**Crystals of space group R-3c: Poisson's ratio and mean nearest-neighbour distance**

I calculated the Poisson's ratio and mean nearest-neighbour distance of 9 crystals of space group R-3c with PET-MAD-S 1.6 in UPET, and the results are in the table below.

| crystal | Poisson's ratio | mean nearest-neighbour distance (Å) |
|---|---|---|
| CuAg2Sn3 | 0.43 | 2.72 |
| Al2Te3 | 0.34 | 2.78 |
| TaAgO3 | 0.32 | 2.07 |
| Al2Se3 | 0.28 | 2.53 |
| ScBSe3 | 0.28 | 2.11 |
| Al2S3 | 0.27 | 2.38 |
| Al2O3 | 0.23 | 1.86 |
| TeO3 | 0.13 | 1.93 |
| SeO3 | 0.12 | 1.81 |

The mean nearest-neighbour distance ranges from 1.81 Å for SeO3 to 2.78 Å for Al2Te3. Looking down the columns, the crystals with the larger mean nearest-neighbour distance usually also have the higher Poisson's ratio. Compare Al2S3 and TaAgO3: the mean nearest-neighbour distance is larger for Al2S3 (2.38 Å, against 2.07 Å), but the Poisson's ratio is lower (0.27, against 0.32).